# Computed Debye temperature, elastic constant C12, elastic constant C11 and shear modulus of selected crystals of three elements

The table below gives the Debye temperature, elastic constant C12, elastic constant C11 and shear modulus of 14 crystals of three elements, all calculated with MACE-MPA-0 in MACE.

| crystal | elastic Debye temperature (K) | C12 (GPa) | C11 (GPa) | shear modulus (GPa) |
|---|---|---|---|---|
| TiVN (P4/nmm) | 681.1 | 126.8 | 374.4 | 119 |
| ZrCo6Si6 (P6/mmm) | 584.0 | 131.4 | 333.4 | 106 |
| Hf2V2N3 (R3m) | 447.7 | 153.1 | 390.4 | 96 |
| CoPdPt (I4mm) | 344.1 | 107.0 | 354.1 | 88 |
| Mg4CdO5 (R-3m) | 659.8 | 83.3 | 272.8 | 88 |
| Os4GeSn3 (R3) | 295.2 | 138.2 | 288.1 | 76 |
| ZrNiO3 (R-3) | 514.0 | 136.4 | 265.7 | 69 |
| TaNbRu2 (P4/mmm) | 306.5 | 121.6 | 324.2 | 65 |
| Nb6GaPb (Pm-3) | 323.6 | 83.4 | 220.6 | 62 |
| Ta3Co2Cu (P4/mmm) | 267.8 | 150.6 | 256.1 | 52 |
| LaMoGe3 (P6_3/mmc) | 320.2 | 69.7 | 191.7 | 51 |
| GaBP2 (P-4m2) | 483.1 | 39.0 | 155.4 | 50 |
| CuScO2 (P6_3/mmc) | 430.6 | 73.7 | 212.1 | 41 |
| Lu2CdS4 (spinel) | 225.3 | 54.9 | 86.8 | 22 |

Of the crystals listed, Hf2V2N3 has the highest elastic constant C11, at 390.4 GPa, and Lu2CdS4 the lowest, at 86.8 GPa. On the whole, the shear modulus is higher where the elastic constant C11 is higher. One exception is TaNbRu2: its elastic constant C11 of 324.2 GPa is higher than the 272.8 GPa of Mg4CdO5, but its shear modulus, 65 GPa, is lower than that of Mg4CdO5, 88 GPa.